Table of band gap, formation energy, density and effective hole mass for crystals that contain gallium

Calculations with r2SCAN in VASP provide the band gap, formation energy, density and effective hole mass of 16 crystals that contain gallium, which are given in the table below.

| crystal | band gap (eV) | formation energy (eV/atom) | density (g/cm³) | hole mass (mₑ) |
|---|---|---|---|---|
| AlGa2Sb3 (Cm) | 0.6 | -0.24 | 5.060 | 0.098 |
| Ga2In2SbAsP2 (Pm) | 0.3 | -0.34 | 5.088 | 0.124 |
| Ga2InN3 (R3) | 1.2 | -0.44 | 6.423 | 0.344 |
| Al2Ga2InAs5 (Cm) | 1.3 | -0.50 | 4.758 | 0.184 |
| Ga6AsP5 (Cm) | 1.8 | -0.51 | 4.345 | 0.211 |
| Al8Ga2SbAs5P4 (C2) | 1.5 | -0.57 | 3.611 | 0.286 |
| GaInS3 (P6_3/mmc) | 0.3 | -0.65 | 4.407 | 0.122 |
| GaBN2 (P-4m2) | 3.6 | -0.67 | 5.348 | 0.535 |
| Zn2GaAgSe4 (I-42m) | 1.3 | -0.68 | 5.453 | 0.314 |
| Y2GaIn3N6 (Cm) | 1.2 | -0.69 | 5.969 | 1.512 |
| Sc3Al3Ga2P8 (Cmm2) | 1.2 | -0.78 | 2.783 | 1.416 |
| NaGaSe2 (R-3m) | 0.9 | -0.88 | 4.838 | 0.498 |
| Ca2GaCuTe4 (I-42m) | 1.1 | -0.89 | 4.278 | 1.269 |
| Sc3Al3GaBN8 (Pm) | 2.7 | -1.37 | 3.678 | 1.521 |
| Sc6AlGa2InN10 (Amm2) | 0.7 | -1.42 | 5.223 | 0.506 |
| MgAlGaO4 (R3m) | 3.7 | -2.66 | 4.272 | 1.138 |

The effective hole mass is largest for Sc3Al3GaBN8, at 1.521 mₑ, and smallest for AlGa2Sb3, at 0.098 mₑ. As the formation energy increases, the effective hole mass mostly decreases.

Y2GaIn3N6 and Sc6AlGa2InN10 form an exception: with formation energy values of -0.69 eV/atom and -1.42 eV/atom, the effective hole mass of Y2GaIn3N6 (1.512 mₑ) is larger than that of Sc6AlGa2InN10 (0.506 mₑ). Another case that does not follow the tendency concerns Ga2InN3 and GaInS3. Ga2InN3 has the higher formation energy of the two (-0.44 eV/atom compared with -0.65 eV/atom), whereas its effective hole mass is larger, at 0.344 mₑ compared with 0.122 mₑ for GaInS3. Of the crystals in the table, 3 contain scandium. Their mean effective hole mass is 1.148 mₑ, and that of the others 0.510 mₑ. The formation energy of Zn2GaAgSe4, -0.68 eV/atom, lies close to that of Y2GaIn3N6, -0.69 eV/atom. The effective hole mass, however, is 0.314 mₑ for Zn2GaAgSe4 and 1.512 mₑ for Y2GaIn3N6.